### Minimum direct gap and energy above the bulk of single layers

The values in this table are calculated minimum direct gap and energy above the bulk for 15 single layers, obtained with PBE+D3(BJ) as implemented in GPAW 26.7.0.

```
crystal        minimum direct gap (eV)  energy above the bulk (J/m²)
SbAsTe2Se                        0.872                         0.469
GaIn5Se5S                        1.793                         0.301
MgCdI4                           2.533                         0.217
Y2Se3                            2.488                         0.332
WMoTe3S                          1.148                         0.576
AgBiAsCl                         0.751                         0.805
BeCl2                            6.287                         0.215
SrPbI2Br2                        3.148                         0.160
InBrO                            2.493                         0.222
Hf4PtSe2S8                       0.891                         0.408
ZnPTe3                           0.559                         0.364
BiClO                            3.488                         0.417
MoSe2                            1.544                         0.556
CuCl                             2.564                         0.253
AlGa2In3Se3S3                    1.329                         0.323
```

At 0.805 J/m², the energy above the bulk of AgBiAsCl is the highest in the table. The lowest is that of SrPbI2Br2, at 0.160 J/m². Crystals with a larger minimum direct gap mostly have a lower energy above the bulk. BiClO departs from this pattern relative to GaIn5Se5S. Its minimum direct gap is larger, 3.488 eV against 1.793 eV, while its energy above the bulk is higher, 0.417 J/m² against 0.301 J/m². The same holds for WMoTe3S and ZnPTe3: although the minimum direct gap of WMoTe3S is larger, at 1.148 eV against 0.559 eV for ZnPTe3, the energy above the bulk of WMoTe3S is higher, at 0.576 J/m² against 0.364 J/m².